For 8 crystals that contain nitrogen I ran PBE calculations in Quantum ESPRESSO. The table gives the resulting mean nearest-neighbour distance, density and density of states near the Fermi level. Unlike the other columns, the mean atomic mass needs no calculation. The formula gives it.

```
crystal            mean nearest-neighbour distance (Å)  mean atomic mass (u)  density (g/cm³)  DOS within 0.2 eV of the Fermi level (states/eV per atom)
Ti2ZnN2 (P4mm)                                   1.992                  37.8              4.1                                                        0.5
ZrAlN2 (P-3m1)                                   2.154                  36.6              5.7                                                        0.2
ZrHf2CN2 (I4/mmm)                                2.281                  81.4             11.1                                                        0.3
AlMoN (P4/nmm)                                   2.317                  45.6              6.1                                                        0.4
RbInCuN2 (P-4m2)                                 2.354                  58.4              4.8                                                        0.9
ZrInCN (P4/mmm)                                  2.310                  58.0              7.3                                                        0.2
HfTiN (Pmn2_1)                                   2.145                  80.1              9.5                                                        0.5
Zr3Hf2N5 (R-3m)                                  2.273                  70.1              9.7                                                        0.3
```

A higher mean atomic mass tends to go with a higher density, though not in every case. RbInCuN2 and AlMoN go against this. RbInCuN2 has the higher mean atomic mass (58.4 u against 45.6 u), yet its density is lower: 4.8 g/cm³ against 6.1 g/cm³. More room per atom explains the result. RbInCuN2 has heavier atoms than AlMoN, but a volume per atom of 20.4 Å³ against 12.4 Å³ makes it the less dense of the two. ZrHf2CN2 has the highest density in the table, 11.1 g/cm³. Ti2ZnN2 has the lowest, 4.1 g/cm³. Measured volumes are usually a little smaller than those from PBE, so the densities here are likely slightly low.